# The densities of states near the Fermi level of crystals of two elements

For 7 crystals of two elements, we calculated the densities of states near the Fermi level with WC, using GPAW. The results are collected in the table below. We used structures that had previously been relaxed with PBEsol. Unlike the calculated values, the mean atomic mass comes from the formula rather than from the calculations.

```json
[
  {"crystal": "NiAu4 (Im-3m)", "mean atomic mass (u)": 169.3, "DOS within 0.2 eV of the Fermi level (states/eV per atom)": 0.693},
  {"crystal": "MnZn (CsCl type)", "mean atomic mass (u)": 60.2, "DOS within 0.2 eV of the Fermi level (states/eV per atom)": 0.510},
  {"crystal": "TiZn3 (Fm-3m)", "mean atomic mass (u)": 61.0, "DOS within 0.2 eV of the Fermi level (states/eV per atom)": 0.469},
  {"crystal": "Co4N (Pm-3m)", "mean atomic mass (u)": 49.9, "DOS within 0.2 eV of the Fermi level (states/eV per atom)": 1.329},
  {"crystal": "Al3Cu2 (P-3m1)", "mean atomic mass (u)": 41.6, "DOS within 0.2 eV of the Fermi level (states/eV per atom)": 0.260},
  {"crystal": "RhTe2 (Pnnm)", "mean atomic mass (u)": 119.4, "DOS within 0.2 eV of the Fermi level (states/eV per atom)": 0.734},
  {"crystal": "SnPb (Pmma)", "mean atomic mass (u)": 163.0, "DOS within 0.2 eV of the Fermi level (states/eV per atom)": 0.173}
]
```

Knowing the density of states near the Fermi level of a crystal in this set says little about its mean atomic mass. At the top end of the density of states near the Fermi level values sits Co4N with 1.329 states/eV per atom. At the bottom end is SnPb with 0.173 states/eV per atom.